Table of longitudinal speed of sound and Young's modulus for crystals that contain tantalum

Calculated values of longitudinal speed of sound and Young's modulus are given below for 10 crystals that contain tantalum. All calculations were performed with MACE-MPA-0 in MACE.

```
crystal      structure  longitudinal speed of sound (km/s)  Young's modulus (GPa)
TaNb5            F-43m                                 5.0                  113.2
Ta4Fe4Bi3Sb      P-43m                                 4.4                  133.2
BaTaPO2         P4/mmm                                 5.3                  156.6
TaInO4            P2/c                                 5.6                  172.4
ScTaO4            P2/c                                 6.2                  181.7
ZrTa5N6           C2/m                                 5.5                  220.0
Zr3Ta2Si3     P6_3/mcm                                 5.8                  221.0
TaNbCS            Imm2                                 5.6                  234.2
TaAl3Ru2          P4mm                                 6.1                  252.3
Ta3Nb2N5            Cm                                 7.3                  453.8
```

The longitudinal speed of sound is highest for Ta3Nb2N5 and lowest for Ta4Fe4Bi3Sb, with values of 7.3 km/s and 4.4 km/s respectively. Crystals with a higher longitudinal speed of sound mostly have a higher Young's modulus as well. Not all crystals follow this pattern. For ScTaO4, the longitudinal speed of sound is 6.2 km/s and thus higher than the 5.6 km/s of TaNbCS, while the Young's modulus of ScTaO4 (181.7 GPa) is lower than that of TaNbCS (234.2 GPa).

Calculations of this kind leave open whether all of these crystals can be made, and some of them exist only on paper.